Survey of density of states near the Fermi level and degree of spin polarisation near the Fermi level across crystals of space group R-3m

The table below gives the density of states near the Fermi level and degree of spin polarisation near the Fermi level of 12 crystals of space group R-3m, calculated with vdW-DF-cx in SIESTA. Note on method: the structures were relaxed with PBEsol ahead of, and independently of, the calculations reported here. Mean atomic masses are included for reference. They are fixed by the composition and do not come from the calculations.

\begin{tabular}{lrrr}
\hline
crystal & DOS within 0.2 eV of the Fermi level (states/eV per atom) & degree of spin polarisation (\%) & mean atomic mass (u) \\
\hline
CoRh & 1.601 & 10.8 & 80.9 \\
Co3Rh & 1.395 & 29.9 & 69.9 \\
Co3Au3Sn2 & 0.938 & 55.3 & 125.6 \\
CoCu & 1.030 & 65.0 & 61.2 \\
Fe2CoNi & 1.413 & 24.1 & 57.3 \\
Co3Ir & 1.434 & 23.2 & 92.3 \\
Fe2NiCu & 0.857 & 41.2 & 58.5 \\
CoIr & 1.385 & 4.1 & 125.6 \\
Co3Cu3Sn2 & 1.080 & 61.2 & 75.6 \\
Mn2GaCdNi4 & 0.741 & 36.8 & 65.8 \\
Co3Ru & 1.347 & 32.7 & 69.5 \\
Fe2NiRu & 1.196 & 17.2 & 67.9 \\
\hline
\end{tabular}

There is a general tendency for the density of states near the Fermi level to be lower where the degree of spin polarisation near the Fermi level is higher, although the pattern is not strict. Co3Rh and Fe2NiRu illustrate an exception: the degree of spin polarisation near the Fermi level of Co3Rh (29.9 %) is higher than that of Fe2NiRu (17.2 %), but the density of states near the Fermi level of Co3Rh (1.395 states/eV per atom) is higher than that of Fe2NiRu (1.196 states/eV per atom). CoCu and Mn2GaCdNi4 also run against the tendency, in that the higher degree of spin polarisation near the Fermi level belongs to CoCu (65.0 %, against 36.8 % for Mn2GaCdNi4), while the density of states near the Fermi level of CoCu, 1.030 states/eV per atom, is higher than the 0.741 states/eV per atom found for Mn2GaCdNi4. The degree of spin polarisation near the Fermi level ranges from 4.1 % for CoIr up to 65.0 % for CoCu.